Calculated density, minimum direct gap and mean nearest-neighbour distance for crystals that contain gallium

The table lists 10 crystals that contain gallium. For each one it gives the density, minimum direct gap and mean nearest-neighbour distance. All values were calculated with PBE in VASP 6.6.1.

| crystal | density (g/cm³) | minimum direct gap (eV) | mean nearest-neighbour distance (Å) |
|---|---|---|---|
| Ga2PbO4 (Cc) | 6.1 | 3.542 | 1.93 |
| Y3Sc2GaN6 (P3m1) | 5.5 | 1.032 | 2.32 |
| AlGa2Sb3 (I-4m2) | 4.9 | 0.153 | 2.69 |
| GaPO4 (Pmc2_1) | 4.7 | 2.552 | 1.76 |
| Li2GaInO4 (P-6m2) | 4.3 | 2.010 | 1.87 |
| LiGaO2 (P6_3/mmc) | 4.0 | 2.813 | 1.84 |
| AlGa3In2P6 (Cm) | 4.0 | 1.028 | 2.41 |
| Al5GaAs6 (P3m1) | 3.8 | 1.167 | 2.48 |
| Sc2GaInS6 (P-3m1) | 3.4 | 0.404 | 2.54 |
| K2Li3GaO4 (P2_1/c) | 3.0 | 3.453 | 2.08 |

Compare the mean nearest-neighbour distance and minimum direct gap columns. Mostly, where the mean nearest-neighbour distance is larger, the minimum direct gap is smaller. Take Ga2PbO4 and GaPO4. The mean nearest-neighbour distance of Ga2PbO4 is larger (1.93 Å vs. 1.76 Å), but its minimum direct gap is larger (3.542 eV vs. 2.552 eV). This goes against the trend. AlGa2Sb3 has the largest mean nearest-neighbour distance in the table, with 2.69 Å. GaPO4 has the smallest mean nearest-neighbour distance, with 1.76 Å. Some of these crystals are known only on paper. These calculations do not tell us which ones can be made.